Calculated mean nearest-neighbour distance and maximum zone-centre phonon frequency without LO shift of crystals that contain nickel

Here we collect 6 crystals that contain nickel and their mean nearest-neighbour distance and maximum zone-centre phonon frequency without LO shift. Every value was calculated with PBE, using Quantum ESPRESSO.

<table>
<tr><th>crystal</th><th>structure</th><th>mean nearest-neighbour distance (Å)</th><th>max. phonon at Γ, no LO shift (cm⁻¹)</th></tr>
<tr><td>HfNiPb</td><td>half-Heusler</td><td>2.6933</td><td>204</td></tr>
<tr><td>NiPd</td><td>P-3m1</td><td>2.5352</td><td>263</td></tr>
<tr><td>Ni3Ge</td><td>Cu3Au type</td><td>2.5291</td><td>279</td></tr>
<tr><td>AlNi</td><td>CsCl type</td><td>2.5045</td><td>290</td></tr>
<tr><td>Al2NiW</td><td>Heusler</td><td>2.6254</td><td>300</td></tr>
<tr><td>Ba2NiMoO6</td><td>Fm-3m</td><td>2.1461</td><td>717</td></tr>
</table>

The largest mean nearest-neighbour distance in the table belongs to HfNiPb (2.6933 Å), the smallest mean nearest-neighbour distance to Ba2NiMoO6 (2.1461 Å). There is a rough trend that the mean nearest-neighbour distance is smaller where the maximum zone-centre phonon frequency without LO shift is higher. The trend breaks for Al2NiW and Ni3Ge. Al2NiW has a maximum zone-centre phonon frequency without LO shift of 300 cm⁻¹ and Ni3Ge one of 279 cm⁻¹, yet the mean nearest-neighbour distance is 2.6254 Å for Al2NiW and 2.5291 Å for Ni3Ge, so larger for Al2NiW.